Calculated density of states near the Fermi level, mean nearest-neighbour distance and surface energy of films that contain copper

The table summarizes r2SCAN+rVV10 results from the unnamed code for the density of states near the Fermi level, mean nearest-neighbour distance and surface energy of 7 films that contain copper.

```
crystal          crystal structure    film  DOS within 0.2 eV of the Fermi level (states/eV per atom)  mean nearest-neighbour distance (Å)  surface energy (J/m²)
Cu3SbTe4(100)                I-42m  15.1 Å                                                       0.48                               2.5526                   0.63
Ba2CuO3(100)                  Immm   9.4 Å                                                       0.24                               2.1319                   1.49
Ni2Cu7(10-10)                P-31m  15.0 Å                                                       0.54                               2.4486                   2.43
Cu3Ge(10-10)              P6_3/mmc  13.6 Å                                                       0.33                               2.5266                   1.38
Nb2Al3Cu(10-10)           P6_3/mmc  13.3 Å                                                       0.43                               2.5999                   2.48
InCu2Sb(11-20)               P-6m2  10.5 Å                                                       0.40                               2.5656                   1.08
Cu4Pd(010)                    I4/m   3.7 Å                                                       0.33                               2.4745                   2.01
```

Among these crystals, Nb2Al3Cu(10-10) has the highest surface energy at 2.48 J/m², while Cu3SbTe4(100) has the lowest at 0.63 J/m². For these crystals, the surface energy and the density of states near the Fermi level appear to vary independently of each other.